For 6 crystals that contain oxygen, the maximum lasting d-shell moment, band gap and maximum instantaneous d-shell moment were calculated at the PBEsol+DMFT level in w2dynamics. The results are tabulated below. Structural relaxation had been done separately, with r2SCAN. The calculations assume a paramagnet at 600 K. No calculation was needed for the mean atomic mass, which followed from the formula.

| crystal | structure | max. lasting moment of a d shell (μB) | mean atomic mass (u) | band gap (eV) | max. instantaneous moment of a d shell (μB) |
|---|---|---|---|---|---|
| BaTiO3 | P2_1/m | 0.0 | 46.64 | 5.1 | 1.2 |
| TiO2 | P2_1/c | 0.0 | 26.62 | 3.7 | 1.2 |
| Ta2PdO6 | P-42_1m | 1.6 | 62.70 | 1.7 | 1.8 |
| CrIn2TeO8 | Cmmm | 2.0 | 44.77 | 0.0 | 2.4 |
| Mn4C3O | R-3m | 2.9 | 33.97 | 0.0 | 3.2 |
| Ba2FeBiO6 | Fm-3m | 3.3 | 63.55 | 0.0 | 3.5 |

In most cases, the crystals with the larger maximum lasting d-shell moment showed the smaller band gap.